Computed distance to the site's neighbours and change in volume per atom of point defects in crystals that contain tellurium

For 18 point defects in crystals that contain tellurium, the distance to the site's neighbours and change in volume per atom were computed with UPET using PET-OMat-S+D3(BJ). The values are collected in the table below.

```
crystal      crystal structure                                            defect  mean distance to neighbours (Å)  change in volume (%)
Zn5Te2Se2S                Imm2                                            10% Ga                             2.49                 1.639
Bi2Te3                    R-3m                        Si-doped, cell of 35 atoms                             3.01                −1.518
ZnCd5Te5S                 P3m1                        In-doped, cell of 36 atoms                             2.74                 0.708
ZnTe                  wurtzite  12.5% Ga, +1% biaxial strain in the (0001) plane                             2.76                 0.529
Bi3Sb3Te8Se                 Cm                        Sn-doped, cell of 30 atoms                             3.13                −0.939
GaIn3Te2Se2               P3m1                        Si-doped, cell of 32 atoms                             2.44                −0.921
Ga3InTeSe3                P3m1                        Sn-doped, cell of 32 atoms                             2.75                −0.130
InSiTe3                  P-31m                        Bi-doped, cell of 30 atoms                             2.68                −0.491
InSbTe2Se                  R3m                         I-doped, cell of 35 atoms                             3.28                 1.766
Ga4TeSe3                  P3m1                         S-doped, cell of 48 atoms                             2.39                −0.494
Ga3InTe2Se2               P3m1                                            25% Sn                             2.67                 0.139
Al4TeSeS2                 P3m1                                            25% Zn                             2.34                −0.903
BiSb3Te5Se                 R3m                         N-doped, cell of 40 atoms                             2.17                −2.261
HgTe               zinc blende                        Ge-doped, cell of 54 atoms                             2.57                −0.595
WTeSe                    P-6m2                        Mo-doped, cell of 24 atoms                             2.70                −0.163
Ga4TeSe2S                 P3m1                        Br-doped, cell of 32 atoms                             2.70                 2.158
Sb3TeSe2                 P-3m1                         S-doped, cell of 48 atoms                             3.01                −0.751
In4TeSe2S                 P3m1                        Br-doped, cell of 32 atoms                             2.85                 0.917
```

Of the crystals listed, Br-doped Ga4TeSe2S has the largest change in volume per atom, at 2.158 %, and N-doped BiSb3Te5Se the smallest, at −2.261 %. In this set, knowing the distance to the site's neighbours of a crystal says little about its change in volume per atom.

Averaged over the 3 crystals that contain bismuth, the change in volume per atom is −1.573 %, whereas the others average 0.227 %. Despite an almost equal distance to the site's neighbours, 2.67 Å for Ga3InTe2Se2 with 25% Sn and 2.70 Å for Br-doped Ga4TeSe2S, the two crystals show a distinctly different change in volume per atom: 0.139 % and 2.158 %, respectively.